The table that follows gathers 11 crystals that contain zirconium together with their shear modulus, volume per atom, density and formation energy. The values are not measured but calculated, with SevenNet-l3i5+D3(BJ) as implemented in SevenNet 0.13.0.

\begin{tabular}{lrrrrr}
\hline
crystal & structure & shear modulus (GPa) & volume per atom (Å³) & density (g/cm³) & formation energy (eV/atom) \\
\hline
ZrSn3S8 & C2/m & 22 & 22.2 & 4.38 & -0.80 \\
ZrHfO4 & P2\_1/c & 90 & 12.9 & 7.19 & -3.46 \\
Zr3HfO8 & Immm & 87 & 13.0 & 6.18 & -3.40 \\
Zr2N2O & I4/mmm & 29 & 18.1 & 4.16 & -2.05 \\
ZrHf2Si3O12 & P1 & 15 & 16.7 & 4.01 & -3.01 \\
Zr2SiGeO8 & I-4m2 & 84 & 11.6 & 4.91 & -2.85 \\
Zr4HfO10 & I4/mmm & 94 & 11.1 & 7.01 & -3.40 \\
Zr2HfSe6 & C2/m & 21 & 24.7 & 6.25 & -1.33 \\
ZrHf2S6 & C2/m & 28 & 21.8 & 5.42 & -1.68 \\
Ba2ZrSnO6 & P4/mmm & 93 & 14.8 & 6.52 & -2.83 \\
ZrHfCl4F4 & P2 & 5 & 22.3 & 3.63 & -2.77 \\
\hline
\end{tabular}

- The highest shear modulus in the table belongs to Zr4HfO10 and the lowest to ZrHfCl4F4.
- On the whole, crystals with a larger volume per atom have a lower shear modulus, although there are exceptions.
- Consider Ba2ZrSnO6 and Zr2SiGeO8. The volume per atom is 14.8 Å³ for Ba2ZrSnO6 and 11.6 Å³ for Zr2SiGeO8, so Ba2ZrSnO6 has the larger volume per atom. Its shear modulus, however, is higher: 93 GPa, as against 84 GPa.
- If I take only the 7 crystals that contain oxygen, the mean shear modulus comes to 70 GPa. The remaining crystals give a mean of 19 GPa.